**Crystals that contain aluminium: calculated net spin moments per atom**

We calculate the net spin moments per atom of 7 crystals that contain aluminium with SCAN, using VASP, and collect the results in the table below. You start from structures that were already relaxed with PBEsol. The mean atomic mass is not a result of the calculations. It follows directly from the formula.

```
crystal              net moment per atom (μB)  mean atomic mass (u)
LaTiAl2O6 (I-42m)                         0.1                 33.67
Al8Co3Ni2Cu3 (Pmm2)                       0.1                 43.79
Al4CoNi2Ag (Pmmm)                         0.1                 49.01
ZrMn6Al3As3 (P-6m2)                       1.0                 55.89
ZrAlFe4 (F-43m)                           1.2                 56.93
AlFeBi2O6 (R3)                            0.5                 59.68
Eu2ZnAl3 (R-3m)                           2.4                 75.04
```

You can see a tendency for the mean atomic mass to be higher where the net spin moment per atom is larger. ZrMn6Al3As3 and AlFeBi2O6 go against the tendency. The net spin moment per atom of ZrMn6Al3As3 is larger (1.0 μB, compared with 0.5 μB), and still its mean atomic mass is lower: 55.89 u compared with 59.68 u.